The following table contains the mean nearest-neighbour distance and band gap of 9 films with (11-20) faces. None of the values are measured. They were obtained from calculations with PBE in VASP 6.6.1.

| crystal | crystal structure | film | mean nearest-neighbour distance (Å) | band gap (eV) |
|---|---|---|---|---|
| In5As3P2(11-20) | R3m | 6.5 Å | 2.61 | 0.6 |
| Al2GaSbAs2(11-20) | P3m1 | 6.3 Å | 2.51 | 0.2 |
| Al2BiAs(11-20) | R3m | 4.3 Å | 2.51 | 1.6 |
| MgCdSeS(11-20) | P3m1 | 8.4 Å | 2.49 | 2.1 |
| NiAg(11-20) | WC type | 5.5 Å | 2.49 | 0.0 |
| Ga3B2SbAs4(11-20) | R3m | 5.8 Å | 2.25 | 0.0 |
| TaC(11-20) | P6_3mc | 3.4 Å | 2.02 | 0.0 |
| ScAlN2(11-20) | R3m | 9.8 Å | 1.92 | 1.9 |
| TiSiC2(11-20) | P3m1 | 6.4 Å | 1.88 | 0.9 |

The largest mean nearest-neighbour distance in the table belongs to In5As3P2(11-20) (2.61 Å), while TiSiC2(11-20) has the smallest (1.88 Å). The band gap does not follow the mean nearest-neighbour distance in any evident way here. The crystals Al2GaSbAs2(11-20) and MgCdSeS(11-20) have nearly the same mean nearest-neighbour distance (2.51 Å and 2.49 Å), but clearly different values of band gap (0.2 eV and 2.1 eV).